The calculations used PBEsol as implemented in VASP. They were carried out for 10 crystals that contain aluminium. The table gives the resulting formation energy and density. The column of mean atomic mass was not calculated. It is derived from each formula.

| crystal | mean atomic mass (u) | formation energy (eV/atom) | density (g/cm³) |
|---|---|---|---|
| Ti2Al2RhIrRu2 (I4mm) | 80.9 | −0.91 | 9.755 |
| Al7Mo6 (R-3m) | 58.8 | −0.10 | 6.661 |
| Al2Cu3 (C2/m) | 48.9 | −0.19 | 6.433 |
| AlCu (P4/nmm) | 45.3 | −0.14 | 5.654 |
| AlGaIn3As4P (Cm) | 77.2 | −0.26 | 5.059 |
| AlGa4InAs5P (Cm) | 68.9 | −0.32 | 4.939 |
| YAl2InN4 (P-42m) | 39.2 | −1.02 | 4.901 |
| YScAl2N4 (R3m) | 30.5 | −1.51 | 4.816 |
| TiAl8Co4 (I4/mmm) | 38.4 | −0.47 | 4.816 |
| AlB5P2N4 (Cm) | 16.6 | −0.56 | 2.467 |

Sorted by density, the table starts with AlB5P2N4 at 2.467 g/cm³. It ends with Ti2Al2RhIrRu2 at 9.755 g/cm³. The table shows a tendency. A higher density usually comes with a higher mean atomic mass. Al7Mo6 and AlGaIn3As4P go against this tendency. Al7Mo6 has the higher density, 6.661 g/cm³ against 5.059 g/cm³. Yet its mean atomic mass is lower, 58.8 u against 77.2 u. Comparison: AlGaIn3As4P against Al7Mo6. The mean atomic mass is larger for AlGaIn3As4P. Its volume per atom is also larger, 25.333 Å³ against 14.663 Å³. Density equals mean atomic mass divided by volume per atom. The volume difference is the reason AlGaIn3As4P is less dense. A further counterexample is Al2Cu3 compared with AlGa4InAs5P. The density of Al2Cu3 is 6.433 g/cm³. The density of AlGa4InAs5P is 4.939 g/cm³. Even so, the mean atomic mass of Al2Cu3 is lower: 48.9 u for Al2Cu3 against 68.9 u for AlGa4InAs5P. Despite heavier atoms, AlGa4InAs5P has the lower density. This follows from its volume per atom of 23.150 Å³. The corresponding value for Al2Cu3 is 12.627 Å³. The volume ratio exceeds the mass ratio. Split the table into the 3 crystals that contain nitrogen and the others. The mean density is 4.061 g/cm³ in the first group. It is 6.188 g/cm³ in the second.